## Computed lattice parameter c, volume per atom and lattice parameter b across crystals of space group Cmmm that contain selenium

Each of the 15 crystals of space group Cmmm that contain selenium in the table was calculated with PBE in GPAW 26.7.0, and the columns give the resulting lattice parameter c, volume per atom and lattice parameter b.

| crystal | c (Å) | volume per atom (Å³) | b (Å) |
|---|---|---|---|
| TaFeSe4 | 3.5674 | 21.441 | 8.6465 |
| TaCrSe4 | 3.6214 | 22.605 | 8.7690 |
| TaVSe4 | 3.5728 | 22.862 | 8.8606 |
| SiSnSe4 | 3.8263 | 25.250 | 8.9721 |
| GeSnSe4 | 3.9286 | 26.634 | 9.0456 |
| GePbSe4 | 4.1242 | 28.296 | 9.1758 |
| NbSeO | 3.2410 | 16.764 | 9.1811 |
| HfSnSe4 | 3.9803 | 27.493 | 9.2060 |
| TaGaSe4 | 3.6820 | 24.672 | 9.3498 |
| Zn2SeO | 3.6534 | 18.048 | 9.6105 |
| MgZnSe2 | 4.1673 | 26.489 | 10.2085 |
| Mg3ZnSe4 | 3.8629 | 20.532 | 11.0009 |
| Ge3SnSe4 | 4.0639 | 23.852 | 11.5129 |
| SnPb3Se4 | 4.3602 | 29.341 | 12.3346 |
| Sr3CaSe4 | 4.3983 | 30.076 | 12.4383 |

Of all entries, Sr3CaSe4 has the largest volume per atom, 30.076 Å³, and NbSeO the smallest, 16.764 Å³. Crystals with a larger volume per atom mostly have a larger lattice parameter c as well, though not without exception. Compare TaVSe4 and Mg3ZnSe4: the volume per atom is 22.862 Å³ for TaVSe4 and 20.532 Å³ for Mg3ZnSe4, yet the lattice parameter c of TaVSe4, 3.5728 Å, is smaller than that of Mg3ZnSe4, 3.8629 Å. The tendency also fails for TaFeSe4 relative to Zn2SeO: despite a larger volume per atom (21.441 Å³ against 18.048 Å³), TaFeSe4 shows a smaller lattice parameter c, namely 3.5674 Å against 3.6534 Å.